The values in this table come from r2SCAN+D3(BJ) calculations in VASP and cover the distance to the site's neighbours and maximum gap near the Fermi level of 11 point defects in crystals that contain sulfur.

| crystal | crystal structure | defect | mean distance to neighbours (Å) | max. gap near the Fermi level (eV) |
|---|---|---|---|---|
| HfSnS4 | P3m1 | In-doped, cell of 24 atoms | 2.611 | 1.32 |
| Ga3Se2S | P3m1 | Te-doped, cell of 36 atoms | 2.607 | 1.36 |
| GaIn3Se2S2 | Pm | 12.5% Br | 2.806 | 1.02 |
| WS2 | P6_3/mmc | 12.5% Al | 2.395 | 0.60 |
| Sn4SeS7 | Cm | 7.14% As | 2.724 | 0.59 |
| HfPtSe2S2 | Pm | P-doped, cell of 24 atoms | 2.567 | 0.47 |
| SnSeS | Pm | 25% I | 3.069 | 0.39 |
| W3MoS8 | P-6m2 | 11.1% Ta | 2.436 | 0.49 |
| WMoS4 | R3m | P-doped, cell of 24 atoms | 2.402 | 0.65 |
| MoS2 | R3m | In-doped, cell of 36 atoms | 2.578 | 0.69 |
| ZrHf4S10 | C2/m | 10% As | 2.705 | 0.29 |

The largest maximum gap near the Fermi level belongs to Te-doped Ga3Se2S (1.36 eV), the smallest to ZrHf4S10 with 10% As (0.29 eV). In this table, the distance to the site's neighbours and the maximum gap near the Fermi level show no clear relation.